# Table of density of states near the Fermi level and Fermi velocity: crystals of the NiAs type

Listed here are the density of states near the Fermi level and Fermi velocity of 7 crystals of the NiAs type, as obtained from PW91 calculations run in FLEUR. The calculations used structures that had first been relaxed with PBEsol. The mean atomic mass column needs no calculation, since it follows from the formula alone.

```
crystal  DOS within 0.2 eV of the Fermi level (states/eV per atom)  mean atomic mass (u)  mean Fermi velocity (×10⁵ m/s)
GaP                                                          0.364                    50                            7.42
ScTe                                                         0.780                    86                            3.19
NiSb                                                         0.500                    90                            6.16
PdSb                                                         0.458                   114                            7.67
PdTe                                                         0.501                   117                            5.86
SmY                                                          3.921                   120                            0.77
PtSb                                                         0.458                   158                            7.59
```

No crystal in the table exceeds the Fermi velocity of PdSb, which is 7.67 ×10⁵ m/s, and none falls below that of SmY, which is 0.77 ×10⁵ m/s. Crystals with a higher density of states near the Fermi level mostly have a lower Fermi velocity. One exception is PdSb. Its density of states near the Fermi level is higher than that of GaP (0.458 states/eV per atom against 0.364 states/eV per atom), and still its Fermi velocity, at 7.67 ×10⁵ m/s, is higher than that of GaP, at 7.42 ×10⁵ m/s. Along NiSb 6.16 ×10⁵ m/s, PdSb 7.67 ×10⁵ m/s, PtSb 7.59 ×10⁵ m/s, where only one element moves down its group, the Fermi velocity follows no steady direction.